The table below lists substitution energy and density of states near the Fermi level for 9 point defects in crystals that contain carbon. All values were calculated with r2SCAN in VASP.

\begin{tabular}{lrrrr}
\hline
crystal & crystal structure & defect & substitution energy (eV) & DOS within 0.4 eV of the Fermi level (states/eV per atom) \\
\hline
MoSi5C6 & Cm & N-doped, cell of 36 atoms & -2.07 & 0.18 \\
Y3SnC & Pm-3m & S-doped, cell of 35 atoms & -1.47 & 0.47 \\
HfNbCN & R3m & Zr-doped, cell of 28 atoms & -1.17 & 0.29 \\
WSiC2 & R3m & Al-doped, cell of 28 atoms & -0.26 & 0.34 \\
Si9GeC4 & Cm & P-doped, cell of 28 atoms & 0.04 & 0.13 \\
HfTi2CN2 & P-3m1 & Zr-doped, cell of 24 atoms & 0.22 & 0.31 \\
Si9GeC2 & Cm & Al-doped, cell of 24 atoms & 0.32 & 0.11 \\
TaW2C & R-3m & Bi-doped, cell of 28 atoms & 2.12 & 0.49 \\
Zr2Al4C5 & R-3m & B-doped, cell of 33 atoms & 2.52 & 0.20 \\
\hline
\end{tabular}

Substitution energy and density of states near the Fermi level don't seem to be related here in any clear way. For substitution energy, B-doped Zr2Al4C5 is at the top with 2.52 eV. N-doped MoSi5C6 is at the bottom with -2.07 eV.

All defects here are neutral, and the energies assume atoms are exchanged with the pure elements.